### Table of band gaps for crystals of three elements

This table gives calculated band gaps for 8 crystals of three elements. The method is RPBE, and the calculations were done in Elk 10.4.9. The structures come from an earlier relaxation with PBEsol. The mean atomic mass is not a calculated result. It follows from the chemical formula.

```
crystal   structure  mean atomic mass (u)  band gap (eV)
KAlO2         Fd-3m                 24.52           3.26
RbAlO2        Fd-3m                 36.11           3.74
BaTiO3         Amm2                 46.64           2.23
CsAlO2        Fd-3m                 47.97           4.71
LiGaAg2     Heusler                 73.10           0.00
CeRu2Si2     I4/mmm                 79.69           0.00
AlCu2Au     Heusler                 87.76           0.00
CuAuSn2       P-3m1                124.48           0.00
```

The band gap grows steadily along KAlO2 3.26 eV, RbAlO2 3.74 eV, CsAlO2 4.71 eV, where one element moves down its group. Where the mean atomic mass is higher, the band gap is mostly smaller. CsAlO2 and KAlO2 go against this. Although CsAlO2 has the higher mean atomic mass of the two (47.97 u and 24.52 u), its band gap of 4.71 eV is larger than the 3.26 eV of KAlO2. Splitting the table helps here. The 4 crystals that contain oxygen have a mean band gap of 3.48 eV, the others one of 0.00 eV.